The effective electron mass, minimum direct gap and effective hole mass of 18 crystals of 5 elements were calculated with PBEsol, using GPAW, and are collected in the table.

| crystal | electron mass (mₑ) | minimum direct gap (eV) | hole mass (mₑ) |
|---|---|---|---|
| Zn2Cd2Te2SeS (Amm2) | 0.07 | 0.453 | 0.153 |
| ZnCdCu4Si2Se8 (Pm) | 0.08 | 0.411 | 0.218 |
| Mg3CdHgSe4S (Pm) | 0.11 | 0.690 | 0.279 |
| Zn6Cd2TeSeS6 (Pm) | 0.13 | 0.552 | 0.302 |
| KPbIBrCl (Pmmm) | 0.15 | 1.121 | 0.126 |
| ScAlGa4In2Se12 (P1) | 0.18 | 0.846 | 0.786 |
| CaMgZn2Sn2Se8 (C2) | 0.19 | 1.306 | 0.579 |
| CsRbTlBiCl6 (F-43m) | 0.26 | 1.643 | 0.166 |
| Cs2CdSnBr5Cl (Amm2) | 0.28 | 1.502 | 0.216 |
| BaSrHfPbO6 (F-43m) | 0.32 | 2.555 | 1.197 |
| CsRbAgSbCl6 (F-43m) | 0.35 | 2.246 | 0.355 |
| BaSrMgTeO6 (F-43m) | 0.36 | 2.368 | 1.125 |
| KBe2BO3F2 (R32) | 0.65 | 6.208 | 2.697 |
| SrHfTiPbO6 (Pmmm) | 0.71 | 2.388 | 0.483 |
| NaTiSnBiO6 (R3) | 0.73 | 2.493 | 1.467 |
| SrCaTaAlO6 (F-43m) | 0.75 | 3.565 | 1.129 |
| HfTiSiSnO8 (Pmmm) | 0.81 | 1.406 | 2.173 |
| LaScAlBiO6 (Pm) | 1.00 | 2.052 | 2.351 |

The extremes of minimum direct gap are KBe2BO3F2 with 6.208 eV and ZnCdCu4Si2Se8 with 0.411 eV. Crystals with a larger minimum direct gap mostly have a larger effective electron mass as well. Compare BaSrHfPbO6 with HfTiSiSnO8: the minimum direct gap is 2.555 eV and 1.406 eV respectively, so BaSrHfPbO6 has the larger minimum direct gap, yet its effective electron mass is smaller (0.32 mₑ against 0.81 mₑ). The 8 crystals that contain oxygen have a mean minimum direct gap of 2.879 eV. The others average 1.077 eV.